## Calculated lattice parameter c and band gap of crystals of space group P4_12_12

The table below collects the lattice parameter c and band gap for 7 crystals of space group P4_12_12. Every value comes from a PBEsol calculation carried out in CP2K 2026.2.

```
crystal,c (Å),band gap (eV)
LiScO2,6.624,4.24
GeO2,7.245,3.04
TiO2,8.363,3.25
LiInO2,6.685,1.66
LiAlO2,6.325,4.53
SiO2,6.900,6.04
LiGaO2,6.443,3.07
```

Of all entries, SiO2 has the largest band gap, at 6.04 eV, while LiInO2 has the smallest band gap, at 1.66 eV. In this table, the band gap and the lattice parameter c show no clear relation to each other. The band gap decreases throughout the series LiAlO2 4.53 eV, LiGaO2 3.07 eV, LiInO2 1.66 eV, in which only one element changes, going down its group. With PBEsol, calculated band gaps tend to come out smaller than the measured values.